# Notes on density of states near the Fermi level, distance to the site's neighbours, substitution energy and change in volume per atom in gold-doped crystals

For each of 12 gold-doped crystals, the density of states near the Fermi level, distance to the site's neighbours, substitution energy and change in volume per atom were calculated with PBEsol, using the unnamed code, and are entered in the table.

| crystal | crystal structure | defect | DOS within 0.4 eV of the Fermi level (states/eV per atom) | mean distance to neighbours (Å) | substitution energy (eV) | change in volume (%) |
|---|---|---|---|---|---|---|
| Sb | R-3m | Au-doped, cell of 32 atoms | 0.36 | 2.8981 | 0.4 | -2.3 |
| TaPd3 | I4/mmm | Au-doped, cell of 36 atoms | 0.40 | 2.7882 | 0.5 | 0.4 |
| Al3NiCuPt | R3m | Au-doped, cell of 24 atoms | 0.46 | 2.7774 | -0.1 | 2.2 |
| TiPt3 | P6_3/mmc | Au-doped, cell of 32 atoms | 0.58 | 2.7773 | 0.9 | 0.4 |
| AlPt3 | Cu3Au type | Au-doped, cell of 32 atoms | 0.57 | 2.7689 | 0.6 | 0.5 |
| Ru | hcp | Au-doped, cell of 36 atoms | 0.78 | 2.7147 | 1.1 | 0.7 |
| PdPtSi2 | P2_1/m | Au-doped, −3% biaxial strain in the (010) plane, cell of 32 atoms | 0.25 | 2.6683 | 1.7 | 0.8 |
| Al3Co | P4/mmm | Au-doped, cell of 32 atoms | 0.47 | 2.6492 | 0.9 | 1.9 |
| FeNi3 | I4/mmm | Au-doped, cell of 32 atoms | 0.96 | 2.5519 | 0.6 | 2.1 |
| Pd2Si | P-62m | Au-doped, cell of 27 atoms | 0.18 | 2.5062 | 1.1 | 0.8 |
| Co3NiSi8 | Cmmm | Au-doped, cell of 24 atoms | 0.20 | 2.4904 | 2.4 | 4.2 |
| Co5NiS8 | F-43m | Au-doped, cell of 56 atoms | 0.58 | 2.3293 | 1.3 | 1.5 |

The highest substitution energy in the table is that of Au-doped Co3NiSi8 (2.4 eV), the lowest that of Au-doped Al3NiCuPt (-0.1 eV). There is a general tendency here for a larger distance to the site's neighbours to go with a lower substitution energy. Against the trend, Au-doped Ru has a substitution energy of 1.1 eV, higher than the 0.6 eV of Au-doped FeNi3, even though its distance to the site's neighbours of 2.7147 Å is larger than the 2.5519 Å of Au-doped FeNi3. Au-doped PdPtSi2 and Au-doped Pd2Si likewise break the pattern. Although the distance to the site's neighbours of Au-doped PdPtSi2 is larger (2.6683 Å against 2.5062 Å), its substitution energy is higher (1.7 eV against 1.1 eV). Averaged over the 3 crystals that contain silicon, the substitution energy is 1.7 eV. The remaining crystals average 0.7 eV. Although Au-doped Pd2Si and Au-doped Co3NiSi8 are close in distance to the site's neighbours, at 2.5062 Å and 2.4904 Å, their substitution energies of 1.1 eV and 2.4 eV are well apart. Each defect is neutral, and its energy assumes atoms are exchanged with the pure elements.